**Crystals of four elements compared by density and mean nearest-neighbour distance**

These 16 crystals of four elements are listed with their density and mean nearest-neighbour distance, which we calculated with SG4 in VASP. The mean atomic mass is not a calculated result. It follows directly from the formula.

```
crystal      structure  density (g/cm³)  mean nearest-neighbour distance (Å)  mean atomic mass (u)
Al3NiCuPt         Amm2            8.303                               2.5265                    66
YBiSeO2           Cmcm            7.758                               2.4426                    82
Cu2HgSiO4       Pmn2_1            7.366                               1.8061                    52
Cu2HgSnTe4        Fmm2            6.753                               2.6138                   120
Y3BiSe2O4         Amm2            6.696                               2.4157                    70
CdHgSeS           Pmm2            6.557                               2.5673                   106
Al3NiCuRu         Amm2            6.474                               2.4576                    51
CdPbAsP            P-4            6.347                               2.5932                   106
Ba2ZrTiO6        Fm-3m            6.268                               2.1697                    51
ZnCu2GeTe4         I-4            6.074                               2.5537                    97
CdCu2SiO4       Pmn2_1            5.867                               1.7966                    41
In3AgSb2Se2      P-4m2            5.748                               2.6966                   107
In4Cu4Se7S        Imm2            5.704                               2.4089                    81
In3CuSb2S2       P-4m2            5.516                               2.5647                    89
CuAgSi4Sb6          Cm            5.224                               2.5489                    85
MgCdSeS           Pmm2            4.071                               2.5014                    62
```

The density spans from MgCdSeS, at 4.071 g/cm³, to Al3NiCuPt, at 8.303 g/cm³. Plot mean nearest-neighbour distance against density for this set and you get a scatter without an obvious trend. For the 4 crystals that contain sulfur, the mean density comes to 5.462 g/cm³. The others average 6.573 g/cm³.